Calculated estimated Vickers hardness and transverse speed of sound of crystals of four elements

The table below collects the estimated Vickers hardness and transverse speed of sound of 12 crystals of four elements, all of which were calculated with MACE-MPA-0 in MACE.

| crystal | estimated Vickers hardness (GPa) | transverse speed of sound (km/s) |
|---|---|---|
| Al2GaIn3Sb6 (P31m) | 3.16 | 2.0 |
| AlGaInSb3 (P-4m2) | 3.37 | 2.1 |
| Al2In5As5P2 (R3m) | 3.76 | 2.3 |
| Al2BSb2As (Cm) | 4.20 | 2.5 |
| Al4As2PN (Cm) | 4.69 | 3.0 |
| Al2Ga3As3N2 (R3m) | 4.71 | 2.5 |
| AlGaSbP (Pmm2) | 5.04 | 2.8 |
| Al2Ga4As5P (P1) | 5.31 | 2.8 |
| AlGaBP3 (Imm2) | 6.42 | 3.7 |
| AlGaPN (Pmn2_1) | 6.51 | 3.4 |
| AlB5As2P4 (Cm) | 9.53 | 4.2 |
| AlB2PN2 (I-4m2) | 13.69 | 5.3 |

The highest transverse speed of sound in the table is found for AlB2PN2, namely 5.3 km/s, and the lowest for Al2GaIn3Sb6, namely 2.0 km/s. Looking across the table, the estimated Vickers hardness is mostly higher where the transverse speed of sound is higher, even if this does not hold for every pair of crystals. An exception can be seen in Al4As2PN compared with AlGaSbP, since Al4As2PN has a higher transverse speed of sound (3.0 km/s as opposed to 2.8 km/s) but a lower estimated Vickers hardness (4.69 GPa as opposed to 5.04 GPa). Averaging the transverse speed of sound separately gives 3.9 km/s for the 4 crystals that contain boron and 2.6 km/s for the rest of the table.